### Change in volume per atom and distance to the site's neighbours of phosphorus-doped crystals that contain oxygen

VASP 6.6.1 calculations at the PBE level were carried out for 8 phosphorus-doped crystals that contain oxygen, and the resulting change in volume per atom and distance to the site's neighbours are tabulated below.

```
crystal    crystal structure                     defect  change in volume (%)  mean distance to neighbours (Å)
Mg5ZnO6                 P2/m  P-doped, cell of 24 atoms                   9.2                           2.3653
Nb2O5                   C2/c  P-doped, cell of 28 atoms                   4.0                           1.6618
CuBiTeO               P4/nmm  P-doped, cell of 32 atoms                  -1.8                           2.3572
AlGaIn2O6              P-6m2  P-doped, cell of 30 atoms                   4.6                           2.2841
WO3                   P4/nmm  P-doped, cell of 32 atoms                   7.5                           2.2574
Mg3ZnO4               P2_1/m  P-doped, cell of 32 atoms                   6.0                           2.3593
Ir3WO8                  Cmmm  P-doped, cell of 24 atoms                   4.0                           2.1237
TaNO                  P2_1/c  P-doped, cell of 24 atoms                   2.8                           2.4475
```

The distance to the site's neighbours ranges from 1.6618 Å for P-doped Nb2O5 to 2.4475 Å for P-doped TaNO. For these crystals, the change in volume per atom cannot be judged from the distance to the site's neighbours, as no clear trend is seen.